This table contains 14 crystals that contain tin with their densities of states near the Fermi level, calculated with r2SCAN in GPAW 26.7.0. Crystal structures were relaxed with PBEsol before these calculations. The mean atomic mass listed for each crystal follows directly from its formula.

| crystal | mean atomic mass (u) | DOS within 0.2 eV of the Fermi level (states/eV per atom) |
|---|---|---|
| ZnSnAs2 (R3m) | 83.5 | 0.03 |
| Co3Sn2Te2 (R-3m) | 95.6 | 0.68 |
| GaCu6Sn (Pmm2) | 71.2 | 0.27 |
| BaGa4Sn (P3m1) | 89.2 | 0.37 |
| AuSn4 (Ccce) | 134.4 | 0.40 |
| Hf6SiSnB (P-6) | 136.5 | 0.43 |
| Ge3Sn (P3m1) | 84.1 | 0.05 |
| Ga2CuSn (Pmm2) | 80.4 | 0.29 |
| Zr3Hf4Sn (Pmm2) | 138.3 | 0.82 |
| Cu2Au2SnSb (I4mm) | 126.9 | 0.29 |
| FeIr2Sn (Heusler) | 139.7 | 1.08 |
| NbFeSn2O6 (P4/mmm) | 48.2 | 0.11 |
| Ge2SnPb (Pmm2) | 117.8 | 0.14 |
| CoAuSn8 (C222) | 120.6 | 0.34 |

Density of states near the Fermi level ranges from 0.03 states/eV per atom for ZnSnAs2 to 1.08 states/eV per atom for FeIr2Sn. Mean atomic mass and density of states near the Fermi level tend to rise together across the table. Ge3Sn and GaCu6Sn do not follow this tendency. The mean atomic mass of Ge3Sn is higher (84.1 u vs. 71.2 u), yet its density of states near the Fermi level is lower than that of GaCu6Sn (0.05 states/eV per atom vs. 0.27 states/eV per atom). The tendency also fails for Cu2Au2SnSb relative to Co3Sn2Te2. With mean atomic mass values of 126.9 u and 95.6 u, Cu2Au2SnSb has the higher mean atomic mass, whereas its density of states near the Fermi level of 0.29 states/eV per atom is lower than the value of 0.68 states/eV per atom for Co3Sn2Te2.